### Computed change in volume per atom, density of states near the Fermi level and distance to the site's neighbours for point defects in crystals that contain nitrogen

The table below lists the change in volume per atom, density of states near the Fermi level and distance to the site's neighbours of 9 point defects in crystals that contain nitrogen, all calculated with PBEsol in GPAW.

```
crystal,crystal structure,defect,change in volume (%),DOS within 0.4 eV of the Fermi level (states/eV per atom),mean distance to neighbours (Å)
Sc2AgGeN4,P-6m2,"Mo-doped, cell of 32 atoms",0.4,0.114,1.9962
TaW2N3,Amm2,"16.7% C, −1.5% biaxial strain in the (100) plane",-0.5,0.336,2.1656
ZrTiN2,P4/mmm,25% Hf,-0.3,0.417,2.1864
TiN,rock salt,25% S,14.7,0.554,2.2038
HfTi7N8,C2/m,12.5% O,0.3,0.412,2.2147
ZrHf4TiN6,Cm,25% Nb,-1.7,0.341,2.2191
Zr2CN,R-3m,"Ta-doped, cell of 28 atoms",-1.0,0.256,2.2466
Hf2CN,P4/mmm,25% B,1.2,0.228,2.3041
ZrHfTiN3,P3m1,"Bi-doped, cell of 24 atoms",5.3,0.351,2.3387
```

The largest distance to the site's neighbours in the table belongs to Bi-doped ZrHfTiN3 (2.3387 Å), the smallest to Mo-doped Sc2AgGeN4 (1.9962 Å). The change in volume per atom does not follow the distance to the site's neighbours in any recognisable way here.